### Volume per atom and formation energy across crystals that contain holmium

The table below lists the calculated volume per atom and formation energy of 10 crystals that contain holmium. All values were obtained with PBE in VASP.

| crystal | volume per atom (Å³) | formation energy (eV/atom) |
|---|---|---|
| Ho2FeC4 (Ibam) | 12.76 | -0.309 |
| Pr2Ho2Ni13B4 (Cmmm) | 13.72 | -0.344 |
| HoV4B (P6/mmm) | 15.01 | -0.014 |
| PrHoNi2P4 (Immm) | 17.22 | -0.954 |
| HoNi4Ge12 (Im-3) | 17.34 | -0.183 |
| Ho2Ga8Fe (P4/mmm) | 18.16 | -0.440 |
| Ho2MnSi3 (P6/mmm) | 18.64 | -0.608 |
| Ho3Al10Ni (Pmmm) | 19.60 | -0.385 |
| Ho2In12Fe7Ag4 (Cmmm) | 20.67 | 0.141 |
| Ho5NiAg3 (P6_3/mcm) | 24.30 | -0.273 |

The volume per atom does not appear to follow the formation energy in any recognisable way here.